We calculated the density, lattice parameter a, band gap and minimum optical phonon frequency of 13 crystals of space group I-42m at the PBE level with the unnamed plane-wave code. The values are listed in the table below.

| crystal | density (g/cm³) | a (Å) | band gap (eV) | min. optical phonon at Γ (cm⁻¹) |
|---|---|---|---|---|
| Cu2ZnSnSe4 | 5.4 | 5.763 | 0.000 | 56.98 |
| Zr2HfSnO8 | 7.2 | 5.123 | 3.633 | 48.54 |
| Hf3SnO8 | 9.4 | 5.109 | 3.596 | 47.93 |
| CdCu2GeSe4 | 5.5 | 5.835 | 0.000 | 46.23 |
| ZrHf3O8 | 9.1 | 5.103 | 4.455 | 37.32 |
| CdAg2GeSe4 | 5.5 | 5.973 | 0.000 | 29.45 |
| Zr3HfS8 | 4.7 | 6.246 | 0.961 | −56.86 |
| SrHf2PbO6 | 8.8 | 5.809 | 3.441 | −84.98 |
| SrZr2PbO6 | 6.7 | 5.828 | 3.372 | −91.01 |
| LaLuAl2O6 | 7.2 | 5.306 | 3.881 | −152.68 |
| YAl2BiO6 | 7.0 | 5.299 | 2.704 | −155.95 |
| SrTi2PbO6 | 6.6 | 5.581 | 1.946 | −169.88 |
| YTiAl2O6 | 4.9 | 5.161 | 0.000 | −237.94 |

We find no consistent trend linking the density to the minimum optical phonon frequency among the entries listed. Replacing one element by the one below it in the same group raises the minimum optical phonon frequency at every step: SrTi2PbO6 −169.88 cm⁻¹, SrZr2PbO6 −91.01 cm⁻¹, SrHf2PbO6 −84.98 cm⁻¹. In the phonon frequencies tabulated below, a negative entry stands for an imaginary frequency. Such a mode means that the structure is unstable in this form. Calculations of this kind do not show whether all of these crystals can be made, and some of them exist only on paper.